The table lists the Fermi velocity, volume per atom and density of 17 crystals of space group I4/mmm, calculated with PBEsol in VASP 6.6.1.

```
crystal  mean Fermi velocity (×10⁵ m/s)  volume per atom (Å³)  density (g/cm³)
Si2Ge                              14.3                15.876             4.49
Al3In                              14.1                18.637             4.36
Ag                                 14.1                16.795            10.67
Ag2Au                              12.3                16.851            13.56
Al3Sb                              11.7                19.403             4.34
Cu3Ag                              11.0                12.734             9.73
AlCu2                              10.4                12.262             6.95
LuC2                               10.2                12.372             8.90
CuSn2                               9.9                20.843             7.99
AuSn2                               9.7                22.924            10.49
Ta2PtRu                             5.7                15.676            17.43
ScCu3                               5.0                13.678             7.15
HfF2                                3.8                11.969            10.01
Zr3Sn                               3.2                21.772             7.48
CuPd2                               3.1                13.527            11.31
Co2Cu                               2.6                12.737             7.88
ZrTi2                               2.2                18.460             5.61
```

The largest volume per atom in the table belongs to AuSn2 (22.924 Å³), the smallest to HfF2 (11.969 Å³). The volume per atom and the density show no clear relation in this table. To get density, divide the mean atomic mass in u by the volume per atom in Å³ and multiply by 1.6605. The result is in g/cm³. Crystals that contain tin (3 of them) average 21.846 Å³ in volume per atom, compared with 15.070 Å³ for the remaining entries. Similar volumes per atom do not imply similar densities: Si2Ge and Ta2PtRu have volumes per atom of 15.876 Å³ and 15.676 Å³ but densities of 4.49 g/cm³ and 17.43 g/cm³.